# Density of states near the Fermi level and net spin moment per atom of crystals that contain nickel

Here are 11 crystals that contain nickel, each with its density of states near the Fermi level and net spin moment per atom. The numbers come from calculations with PBEsol, run in GPAW. The crystal structures were relaxed beforehand with PBE.

```
crystal	DOS within 0.2 eV of the Fermi level (states/eV per atom)	net moment per atom (μB)
Co3NiRu (I4mm)	1.60	1.28
Mn2Co3Ni3 (P-4m2)	1.44	1.18
LuNi5 (P6/mmm)	1.17	0.19
Mn2Fe2Ni3Pd (Pmmm)	1.11	1.83
Ti2Co5NiW2 (P4/mmm)	1.04	0.51
ScNi5 (P6/mmm)	1.02	0.25
Fe2NiPt3 (P2/m)	0.97	1.30
FeNi3 (Cu3Au type)	0.75	1.19
Fe3Ni2Pt (P4/mmm)	0.71	1.64
FeNi (P4/mmm)	0.65	1.62
La2AlNiO6 (R-3)	0.29	0.10
```

For this set of crystals, the density of states near the Fermi level does not track the net spin moment per atom. Split the table in two. The 5 crystals that contain iron average 1.52 μB in net spin moment per atom, and the remaining ones average 0.58 μB.